### Electron–phonon coupling constant, Drude plasma energy and basal-plane phonon-limited resistivity at 300 K calculated for crystals that contain sulfur

The table lists the electron–phonon coupling constant, Drude plasma energy and basal-plane phonon-limited resistivity at 300 K of 12 crystals that contain sulfur, calculated with r2SCAN in the unnamed code.

| crystal | structure | electron–phonon coupling λ | Drude plasma energy (eV) | basal-plane phonon-limited resistivity at 300 K (μΩ cm) |
|---|---|---|---|---|
| Sc2AsS | R-3m | 0.32 | 5.0 | 19 |
| VS | WC type | 0.30 | 4.6 | 21 |
| NbS | WC type | 0.60 | 6.1 | 24 |
| Sc2GeS | R-3m | 0.17 | 2.9 | 24 |
| Lu3Sb2S | P-3m1 | 0.36 | 3.5 | 33 |
| Sc3Sb2S | P-3m1 | 0.31 | 3.2 | 34 |
| Y3Sb2S | P-3m1 | 0.32 | 3.4 | 34 |
| Sc2SeS | R-3m | 0.51 | 3.8 | 38 |
| ZrS | NiAs type | 0.93 | 3.7 | 39 |
| La3Sb2S | P-3m1 | 0.29 | 2.9 | 42 |
| Hf2S | P6_3/mmc | 0.30 | 3.0 | 45 |
| Zr2S | P6_3/mmc | 0.30 | 2.7 | 59 |

The electron–phonon coupling constant and the Drude plasma energy tend to rise together: a larger electron–phonon coupling constant usually comes with a higher Drude plasma energy. Y3Sb2S and VS run against this tendency. The electron–phonon coupling constant is 0.32 for Y3Sb2S and 0.30 for VS, but the Drude plasma energy of Y3Sb2S, 3.4 eV, is lower than that of VS, 4.6 eV. The series Sc3Sb2S 3.2 eV, Y3Sb2S 3.4 eV, La3Sb2S 2.9 eV differs in one element only, taken down its group, but the Drude plasma energy shows no consistent direction.